Calculation setup: PBE, code unnamed. The table gives volume per atom and density for 13 crystals of space group R-3m. Note on the mass column: it is determined by the formula and involves no calculation.

```
crystal	mean atomic mass (u)	volume per atom (Å³)	density (g/cm³)
NaB6	13	7.5	2.78
ZrH5	16	6.3	4.22
Al3N4	20	9.3	3.49
LiMg6Mo	31	24.1	2.15
HfSbH5	44	9.3	7.80
Al3Si2I	44	22.4	3.26
Si4Se3	50	21.8	3.81
Zr3H2	55	14.5	6.33
Ga	70	19.3	5.99
Ga3Se	72	20.9	5.72
Hf3B4	83	11.9	11.58
Y2As	84	29.0	4.82
TaN	97	10.8	15.03
```

The density of TaN is the highest in the set (15.03 g/cm³), and that of LiMg6Mo is the lowest (2.15 g/cm³). Crystals with a higher mean atomic mass tend to have a higher density as well, though not without exceptions. Y2As and HfSbH5 do not fit the tendency. The mean atomic mass of Y2As is higher (84 u against 44 u), while its density is lower (4.82 g/cm³ against 7.80 g/cm³). Volume per atom: 29.0 Å³ for Y2As, 9.3 Å³ for HfSbH5. With density equal to mean atomic mass over volume per atom, this difference is what makes Y2As less dense, even though its atoms are heavier.